I used GPAW with PBEsol to calculate the work function and surface energy of 13 films that contain platinum, and the table lists the results.

| crystal | crystal structure | film | work function (eV) | surface energy (J/m²) |
|---|---|---|---|---|
| ZnPt3(111) | Cu3Au type | 4.5 Å | 5.4 | 1.8 |
| PtRu(110) | P4/mmm | 9.5 Å | 5.4 | 2.8 |
| PtRh(11-20) | R-3m | 5.5 Å | 5.2 | 2.5 |
| AgAuPt2(010) | C2/m | 8.4 Å | 5.0 | 1.8 |
| Pt2SiGe(001) | P2_1/c | 7.3 Å | 4.9 | 1.5 |
| AlPt(110) | P4/mmm | 13.5 Å | 4.8 | 1.0 |
| CoPt(11-20) | R-3m | 9.3 Å | 4.8 | 2.4 |
| PdPtSiGe(010) | P2_1/m | 3.6 Å | 4.8 | 1.2 |
| NiPtGe2(010) | P2_1/m | 5.4 Å | 4.7 | 1.5 |
| Pd2PtBi3(11-20) | R-3c | 3.7 Å | 4.7 | 0.7 |
| MnPtAs(110) | half-Heusler | 6.3 Å | 4.7 | 1.3 |
| Mg2AgPt(110) | P4/mmm | 4.4 Å | 3.8 | 1.1 |
| SrZnGaPt(11-20) | R3m | 8.7 Å | 3.6 | 1.0 |

The table shows a general trend of higher surface energies in crystals with larger work functions. AlPt(110) does not fit this tendency: its work function is larger than that of NiPtGe2(010) (4.8 eV against 4.7 eV), yet its surface energy is lower (1.0 J/m² against 1.5 J/m²).